# Computed mean nearest-neighbour distance and density of crystals of the CsCl type that contain cobalt

This table lists the mean nearest-neighbour distance and density of 10 crystals of the CsCl type that contain cobalt, as calculated with LDA in SIESTA. No calculation is involved in the mean atomic mass, which is taken from the formula.

| crystal | mean atomic mass (u) | mean nearest-neighbour distance (Å) | density (g/cm³) |
|---|---|---|---|
| AlCo | 42.96 | 2.4196 | 6.5 |
| CoSi | 43.51 | 2.3653 | 7.1 |
| FeCo | 57.39 | 2.3990 | 9.0 |
| ZnCo | 62.16 | 2.4204 | 9.5 |
| GaCo | 64.33 | 2.4406 | 9.5 |
| CoSn | 88.82 | 2.6604 | 10.2 |
| CoPb | 133.07 | 2.7809 | 13.3 |
| TaCo | 119.94 | 2.5940 | 14.8 |
| CoW | 121.39 | 2.5444 | 15.9 |
| CoPt | 127.01 | 2.5487 | 16.5 |

The largest mean nearest-neighbour distance in the table belongs to CoPb (2.7809 Å), the smallest to CoSi (2.3653 Å). Mean nearest-neighbour distance and mean atomic mass tend to rise together here: a higher mean atomic mass mostly comes with a larger mean nearest-neighbour distance. Not every pair follows this. For CoW, the mean atomic mass is higher than for CoSn (121.39 u against 88.82 u), but the mean nearest-neighbour distance is smaller (2.5444 Å against 2.6604 Å).

Volumes from LDA are usually slightly smaller than measured ones, which makes the densities slightly too high.